Calculated Young's modulus, bulk modulus and minimum direct gap of crystals that contain lithium

Below are the Young's modulus, bulk modulus and minimum direct gap of 10 crystals that contain lithium. They were calculated with PBE+D3(BJ). The program was GPAW.

| crystal | structure | Young's modulus (GPa) | bulk modulus (GPa) | minimum direct gap (eV) |
|---|---|---|---|---|
| LiCl | rock salt | 65.43 | 39.5 | 6.67 |
| LiBr | rock salt | 51.98 | 31.7 | 5.23 |
| LiI | rock salt | 41.70 | 25.1 | 4.60 |
| LiBiCl4 | C2/m | 22.76 | 16.7 | 3.03 |
| LiBiSCl2 | Cmcm | 54.01 | 38.3 | 2.46 |
| Li2Be2CS | P4mm | 154.39 | 90.8 | 2.13 |
| Li2Be2SeC | P4mm | 136.47 | 85.3 | 1.85 |
| LiBeP | P4/nmm | 122.44 | 71.3 | 1.62 |
| Li5GaTeN2 | P4/mmm | 61.19 | 45.8 | 0.68 |
| BaLiBi | P-62m | 44.61 | 29.2 | 0.50 |

The highest bulk modulus belongs to Li2Be2CS. The lowest bulk modulus belongs to LiBiCl4. In most cases, the crystal with the higher bulk modulus also has the higher Young's modulus. Compare Li5GaTeN2 with LiCl. The bulk modulus is higher for Li5GaTeN2 (45.8 GPa against 39.5 GPa). The Young's modulus is lower for Li5GaTeN2 (61.19 GPa against 65.43 GPa). This runs against the tendency. The 3 crystals that contain beryllium have a mean bulk modulus of 82.5 GPa. The remaining crystals have a mean of 32.3 GPa.